In this section we look at 12 films with (100) faces, whose mean nearest-neighbour distance, surface energy and work function were calculated with PBEsol in Quantum ESPRESSO and are given in the table below.

```
crystal         crystal structure    film  mean nearest-neighbour distance (Å)  surface energy (J/m²)  work function (eV)
Ba2Sr2P2O(100)             I4/mmm  12.1 Å                                2.751                   0.82                2.46
Sr2AlPd2(100)                Fdd2   7.7 Å                                2.710                   0.96                3.02
TiSe(100)                    Pnma   9.6 Å                                2.488                   1.41                4.72
MnGaNi2(100)               I4/mmm   7.5 Å                                2.443                   2.13                4.58
WP2(100)                     C2/m   7.4 Å                                2.411                   1.81                4.75
Co2NiSi6(100)                Immm   5.7 Å                                2.285                   1.91                4.96
ZrHf5N6(100)                 C2/m  20.3 Å                                2.211                   1.69                2.40
TaNbC2(100)                  C2/m  15.7 Å                                2.170                   3.53                4.05
Y2Sc2InN5(100)               C2/m   9.5 Å                                2.110                   3.06                3.44
Nb4N3(100)                 I4/mmm   6.5 Å                                2.097                   1.94                3.41
WMoC(100)                  Pca2_1  12.1 Å                                2.073                   3.45                4.31
TiO(100)                     C2/m  16.7 Å                                2.019                   2.29                3.27
```

The table suggests that the surface energy generally runs against the mean nearest-neighbour distance: crystals whose mean nearest-neighbour distance is larger mostly have a surface energy that is lower. MnGaNi2(100) is one case that doesn't fit. Its mean nearest-neighbour distance of 2.443 Å is larger than the 2.211 Å of ZrHf5N6(100). Its surface energy of 2.13 J/m² is higher than the 1.69 J/m² of ZrHf5N6(100).

The crystals TaNbC2(100) and TiO(100) also go against the tendency. With 2.170 Å against 2.019 Å, TaNbC2(100) has the larger mean nearest-neighbour distance of the two, but its surface energy (3.53 J/m²) is higher than the 2.29 J/m² of TiO(100). Although the mean nearest-neighbour distance of Nb4N3(100), 2.097 Å, is close to that of WMoC(100), 2.073 Å, the surface energy of the two is clearly different: 1.94 J/m² against 3.45 J/m². The mean nearest-neighbour distance ranges from 2.019 Å for TiO(100) up to 2.751 Å for Ba2Sr2P2O(100).